For 7 point defects in crystals that contain oxygen we compute the density of states near the Fermi level and maximum atomic spin moment with HSE06, using the unnamed code, and collect the results in the table below. The geometries rest on r2SCAN, with which we relax each crystal before the calculations reported here.

```json
[
  {"crystal": "V2O3", "crystal structure": "R-3c", "defect": "N-doped, cell of 40 atoms", "DOS within 0.4 eV of the Fermi level (states/eV per atom)": 0.011, "max. spin moment of an atom (μB)": 1.7},
  {"crystal": "CrAg2O2", "crystal structure": "P-3m1", "defect": "Ag-on-Cr antisite, cell of 35 atoms", "DOS within 0.4 eV of the Fermi level (states/eV per atom)": 0.146, "max. spin moment of an atom (μB)": 2.4},
  {"crystal": "VO2", "crystal structure": "P4_2/mnm", "defect": "Pb-doped, cell of 24 atoms", "DOS within 0.4 eV of the Fermi level (states/eV per atom)": 0.004, "max. spin moment of an atom (μB)": 1.0},
  {"crystal": "ScMnAsO", "crystal structure": "P4/nmm", "defect": "Mn vacancy, cell of 31 atoms", "DOS within 0.4 eV of the Fermi level (states/eV per atom)": 0.178, "max. spin moment of an atom (μB)": 4.2},
  {"crystal": "MoSnO4", "crystal structure": "I4_1md", "defect": "W-doped, cell of 24 atoms", "DOS within 0.4 eV of the Fermi level (states/eV per atom)": 0.035, "max. spin moment of an atom (μB)": 1.8},
  {"crystal": "Sr2AlMoO6", "crystal structure": "Fm-3m", "defect": "O interstitial, cell of 41 atoms", "DOS within 0.4 eV of the Fermi level (states/eV per atom)": 0.007, "max. spin moment of an atom (μB)": 0.6},
  {"crystal": "IrO2", "crystal structure": "P4_2/mnm", "defect": "Re-doped, cell of 24 atoms", "DOS within 0.4 eV of the Fermi level (states/eV per atom)": 0.124, "max. spin moment of an atom (μB)": 0.8}
]
```

For the maximum atomic spin moment, the Mn vacancy in ScMnAsO marks the upper end of the table at 4.2 μB, and the O interstitial in Sr2AlMoO6 marks the lower end at 0.6 μB. On the whole, the density of states near the Fermi level grows with the maximum atomic spin moment, although the trend admits exceptions. One exception concerns N-doped V2O3 and Re-doped IrO2: N-doped V2O3 has the larger maximum atomic spin moment, 1.7 μB compared with 0.8 μB, but its density of states near the Fermi level, 0.011 states/eV per atom, is lower than the 0.124 states/eV per atom of Re-doped IrO2.